# Distance to the site's neighbours, change in volume per atom and density of states near the Fermi level calculated for lead-doped crystals that contain nitrogen

For 10 lead-doped crystals that contain nitrogen we have calculated the distance to the site's neighbours, change in volume per atom and density of states near the Fermi level with PBE, using VASP, and the results are collected in the following table.

```
crystal     crystal structure                      defect  mean distance to neighbours (Å)  change in volume (%)  DOS within 0.4 eV of the Fermi level (states/eV per atom)
AlGaAsN                   R3m  Pb-doped, cell of 28 atoms                            2.648                   1.2                                                      0.230
ZrHfCN                    R3m  Pb-doped, cell of 28 atoms                            2.507                   3.1                                                      0.247
NbMoN2               P6_3/mmc  Pb-doped, cell of 32 atoms                            2.502                   3.1                                                      0.314
Zr2TiN3                  P2/m  Pb-doped, cell of 24 atoms                            2.500                   3.3                                                      0.375
Zr3VN4                  Pm-3m  Pb-doped, cell of 32 atoms                            2.495                   3.5                                                      0.327
TaNbN2                   Pmma  Pb-doped, cell of 32 atoms                            2.441                   2.9                                                      0.218
HfTiN2                   Cmmm  Pb-doped, cell of 24 atoms                            2.430                   6.0                                                      0.384
Zr2Ti3N5                 C2/m  Pb-doped, cell of 30 atoms                            2.422                   4.8                                                      0.391
HfTa2Nb4N7               C2/m  Pb-doped, cell of 42 atoms                            2.415                   3.0                                                      0.331
TiNb2CN2                P-3m1  Pb-doped, cell of 24 atoms                            2.377                   5.9                                                      0.406
```

The change in volume per atom tends to follow the density of states near the Fermi level. Crystals whose density of states near the Fermi level is higher mostly show a larger change in volume per atom, though not in every case. Exceptions exist, and Pb-doped HfTa2Nb4N7 and Pb-doped ZrHfCN provide one. Although Pb-doped HfTa2Nb4N7 has the higher density of states near the Fermi level of the two, 0.331 states/eV per atom against 0.247 states/eV per atom, its change in volume per atom of 3.0 % is smaller than that of Pb-doped ZrHfCN, 3.1 %. Of all the crystals in the table, Pb-doped HfTiN2 has the largest change in volume per atom, 6.0 %, and Pb-doped AlGaAsN the smallest, 1.2 %.